For a first look at crystals of space group R3m that contain sulfur, the table shows the volume per atom and density of 12 of them, as calculated with PBEsol in CP2K. You do not need a calculation for the mean atomic mass: it comes straight from the formula. One caution: these calculations can't show whether every crystal here can be made. Some are only known on paper.

\begin{tabular}{lrrr}
\hline
crystal & mean atomic mass (u) & volume per atom (Å³) & density (g/cm³) \\
\hline
Zn5Se2S3 & 58.10 & 20.7 & 4.7 \\
Zn4CdTeS4 & 62.98 & 22.3 & 4.7 \\
KTaS3 & 63.25 & 22.5 & 4.7 \\
CdPbSeS & 107.66 & 24.5 & 7.3 \\
InTlSeS & 107.56 & 25.1 & 7.1 \\
CdHgS2 & 94.28 & 25.6 & 6.1 \\
CdHg3S4 & 105.30 & 25.7 & 6.8 \\
GeSnTeS & 87.75 & 26.1 & 5.6 \\
Cd5Se2S3 & 81.62 & 26.5 & 5.1 \\
Hg5Se2S3 & 125.71 & 27.3 & 7.7 \\
CdHg4TeS4 & 117.06 & 27.5 & 7.1 \\
Cd5Te2Se2S & 100.73 & 30.3 & 5.5 \\
\hline
\end{tabular}

- In the series Zn5Se2S3 4.7 g/cm³, Cd5Se2S3 5.1 g/cm³, Hg5Se2S3 7.7 g/cm³, one element moves down its group step by step, and the density increases with each step.
- There is a tendency here: a higher mean atomic mass usually goes along with a higher density.
- Here is one case that does not fit: the mean atomic mass is 117.06 u for CdHg4TeS4 and 107.66 u for CdPbSeS, while the density is 7.1 g/cm³ for CdHg4TeS4 and 7.3 g/cm³ for CdPbSeS, so CdHg4TeS4 has the lower density of the two.
- Why is CdHg4TeS4 the less dense of the two, even though its atoms are heavier? Each atom takes up more room: 27.5 Å³ against 24.5 Å³ for CdPbSeS. Density is the mean atomic mass divided by the volume per atom, so the extra room more than makes up for the extra mass.
- We can split the table into two groups: 4 crystals that contain mercury, with a mean density of 6.9 g/cm³, and the rest, with a mean of 5.6 g/cm³.